### Results for point defects in crystals that contain sulfur: change in volume per atom and distance to the site's neighbours

Collected below are the change in volume per atom and distance to the site's neighbours of 19 point defects in crystals that contain sulfur, obtained from LDA calculations carried out with CP2K 2026.2.

| crystal | crystal structure | defect | change in volume (%) | mean distance to neighbours (Å) |
|---|---|---|---|---|
| Ge6Te5S | P1 | Cu-doped, cell of 24 atoms | −3.099 | 2.860 |
| Ti2TeSe2S | P-3m1 | 25% P | −3.318 | 2.376 |
| Co2CuS4 | spinel | 12.5% Si | 1.098 | 2.263 |
| Cd3TeS2 | Cmc2_1 | I-doped, cell of 36 atoms | 1.464 | 3.009 |
| Mo4Te5S3 | Pm | As-doped, cell of 24 atoms | −0.468 | 2.521 |
| Ti2Se3S | P3m1 | Te-doped, cell of 24 atoms | 2.076 | 2.722 |
| VMo3Te6S2 | Pmm2 | 8.33% Bi | 0.389 | 2.844 |
| Zn8Se3S5 | P3m1 | 12.5% Cu | −1.506 | 2.318 |
| SiS2 | CdI2 type | Ga-doped, cell of 27 atoms | 0.997 | 2.394 |
| Sn2TeS | R-3m | Bi-doped, cell of 28 atoms | 0.523 | 3.017 |
| GeSeS | P-3m1 | 12.5% In | 1.617 | 2.638 |
| GeSb2Te2S2 | R3m | Mg-doped, cell of 28 atoms | −1.798 | 2.787 |
| Ge4SnTe4S | R3m | 25% Br | −1.655 | 2.975 |
| Cr2CdS4 | spinel | 12.5% Co | −1.444 | 2.260 |
| SbSBr | Pnma | Cl-doped, cell of 24 atoms | −0.624 | 2.804 |
| TiMoTe2S2 | P-6m2 | N-doped, cell of 24 atoms | −2.106 | 2.020 |
| GeSb2S4 | R3m | 25% Cl, −0.8% biaxial strain in the (0001) plane | 4.995 | 2.688 |
| Mo6SnS8 | R-3 | 6.25% Se | 0.687 | 2.485 |
| Ga8Se7S | P3m1 | 14.3% As | −1.339 | 2.397 |

The distance to the site's neighbours gives little indication of the change in volume per atom here. Consider Cu-doped Ge6Te5S and VMo3Te6S2 with 8.33% Bi. Their distance to the site's neighbours is practically the same, 2.860 Å against 2.844 Å, but their change in volume per atom is not, at −3.099 % against 0.389 %. Of the crystals listed, 3 contain tin. Their mean distance to the site's neighbours is 2.826 Å, against 2.556 Å for the remainder. The distance to the site's neighbours ranges from 2.020 Å for N-doped TiMoTe2S2 to 3.017 Å for Bi-doped Sn2TeS.